The table summarizes the Fermi velocity and basal-plane Drude plasma energy computed for 13 crystals of three elements, using the r2SCAN method as implemented in the unnamed plane-wave code.

| crystal | mean Fermi velocity (×10⁵ m/s) | basal-plane Drude plasma energy (eV) |
|---|---|---|
| Cu2SnSb (P-6m2) | 8.74 | 7.5 |
| AlCuPt (P3m1) | 7.41 | 6.7 |
| InAg2Au (P3m1) | 11.53 | 6.7 |
| LuZrN2 (R-3m) | 8.36 | 6.5 |
| Ta2GaC (R3m) | 5.79 | 6.0 |
| ZrNbC2 (P4/mmm) | 7.08 | 5.8 |
| Ti2AsC (R-3m) | 3.57 | 5.0 |
| HfWN (P3m1) | 6.47 | 4.9 |
| Nb2AlC (R-3m) | 4.21 | 4.7 |
| TiTaSi2 (R-3m) | 4.39 | 4.6 |
| TiMoN (R3m) | 4.15 | 4.5 |
| TiNbC (P3m1) | 2.70 | 4.3 |
| NbAlC (R3m) | 5.93 | 4.0 |

- The Fermi velocities range from 2.70 ×10⁵ m/s for TiNbC to 11.53 ×10⁵ m/s for InAg2Au.
- In most cases, the basal-plane Drude plasma energy is higher where the Fermi velocity is higher.
- One counterexample is found in NbAlC, whose Fermi velocity is higher than that of Ti2AsC (5.93 ×10⁵ m/s against 3.57 ×10⁵ m/s) while its basal-plane Drude plasma energy is lower (4.0 eV against 5.0 eV).
- When the crystals are divided according to whether they contain titanium, mean Fermi velocities of 3.70 ×10⁵ m/s (for the 4 that do) and 7.28 ×10⁵ m/s (for the others) are obtained.